Below are the maximum shift of a host atom, defect formation energy and outward shift of the neighbours of 9 point defects in crystals that contain tantalum. They come from PBE calculations in VASP 6.6.1.

| crystal | crystal structure | defect | max. shift of a host atom (Å) | defect formation energy (eV) | mean outward shift of neighbours (Å) |
|---|---|---|---|---|---|
| TaInO4 | P2/c | Ta vacancy, cell of 23 atoms | 0.35 | 17.6 | 0.20 |
| TaNbCN | P-6 | Nb vacancy (6-fold site), cell of 35 atoms | 0.11 | 6.6 | 0.09 |
| TaVO4 | Cmmm | Ta vacancy, cell of 23 atoms | 0.32 | 4.4 | 0.22 |
| NaLiTa2O6 | R3 | Ta-on-Li antisite, cell of 40 atoms | 0.25 | 4.1 | -0.10 |
| LuYTa2O8 | C2 | Lu-on-Ta antisite (site 1 of 2), cell of 24 atoms | 0.27 | 3.9 | 0.23 |
| Ta8C5 | R-3m | Ta vacancy (3-fold site), cell of 25 atoms | 0.09 | 3.0 | 0.02 |
| Ta3Si5Ge | C2 | Ta vacancy (10-fold site), cell of 26 atoms | 0.15 | 3.0 | -0.07 |
| TiTa2NbAl12 | Pmmm | Al vacancy (site 1 of 6), cell of 31 atoms | 0.07 | 2.2 | -0.03 |
| ScTaC2 | R-3m | Ta-on-Sc antisite, cell of 28 atoms | 0.06 | -0.4 | -0.06 |

The Ta vacancy in TaInO4 has the highest defect formation energy, 17.6 eV. The Ta-on-Sc antisite in ScTaC2 has the lowest defect formation energy, -0.4 eV. Maximum shift of a host atom and defect formation energy mostly rise together. A larger maximum shift of a host atom usually comes with a higher defect formation energy. An exception is the Lu-on-Ta antisite in LuYTa2O8. Its maximum shift of a host atom of 0.27 Å is larger than the 0.11 Å of the Nb vacancy in TaNbCN. Its defect formation energy of 3.9 eV is lower than the 6.6 eV of the Nb vacancy in TaNbCN. The 4 crystals that contain oxygen have a mean defect formation energy of 7.5 eV. The others have a mean of 2.9 eV. The defects are neutral, and their energies are given for exchange of atoms with the pure elements.